Computed elastic constant C13, shear modulus and maximum zone-centre phonon frequency without LO shift for crystals of space group I4/mmm

Below are elastic constant C13, shear modulus and maximum zone-centre phonon frequency without LO shift of 7 crystals of space group I4/mmm, calculated with GFN1-xTB using tblite 0.8.0.

```
crystal   C13 (GPa)  shear modulus (GPa)  max. phonon at Γ, no LO shift (cm⁻¹)
CdPb4Se5         26                   30                                 171.1
ZnPb4Se5         27                   30                                 169.3
Cu5Cl4F          54                    8                                 286.3
Cu3AuCl4         58                   15                                 253.2
Nb7V            102                   42                                 208.8
C               169                  430                                1352.7
TaW6            225                  147                                 214.7
```

A higher shear modulus usually goes with a higher elastic constant C13. CdPb4Se5 breaks the pattern relative to Cu5Cl4F, with a higher shear modulus (30 GPa vs 8 GPa) but a lower elastic constant C13 (26 GPa vs 54 GPa). At 225 GPa, the elastic constant C13 of TaW6 is the highest here. The elastic constant C13 of CdPb4Se5, 26 GPa, is the lowest.